**Work function and surface energy computed for films with (111) faces**

Listed below are the work function and surface energy of 10 films with (111) faces. All values were calculated with r2SCAN using VASP.

```
crystal       crystal structure    film  work function (eV)  surface energy (J/m²)
Cr(111)                     bcc  11.4 Å               4.152                    3.8
Pt3O4(111)                Pm-3n   8.1 Å               5.544                    1.7
Pd(111)                     fcc   8.9 Å               5.294                    1.6
TiH2(111)              fluorite   7.6 Å               4.099                    1.3
Mg2Sc6O(111)              Fm-3m   5.2 Å               3.943                    1.3
IrSi2(111)             fluorite  13.1 Å               5.061                    1.2
Th3Y(111)            Cu3Au type  11.5 Å               3.619                    1.0
Ac3La(111)           Cu3Au type  15.7 Å               3.009                    0.6
Ba(111)                     fcc  14.3 Å               2.327                    0.3
Sn(111)                     fcc   8.2 Å               3.611                    0.3
```

Crystals with a larger work function tend to have a higher surface energy as well. An exception is Pd(111): its work function is larger than that of Cr(111) (5.294 eV against 4.152 eV), yet its surface energy is lower (1.6 J/m² against 3.8 J/m²). A similar work function does not imply a similar surface energy: Cr(111) and TiH2(111) have 4.152 eV and 4.099 eV but 3.8 J/m² and 1.3 J/m².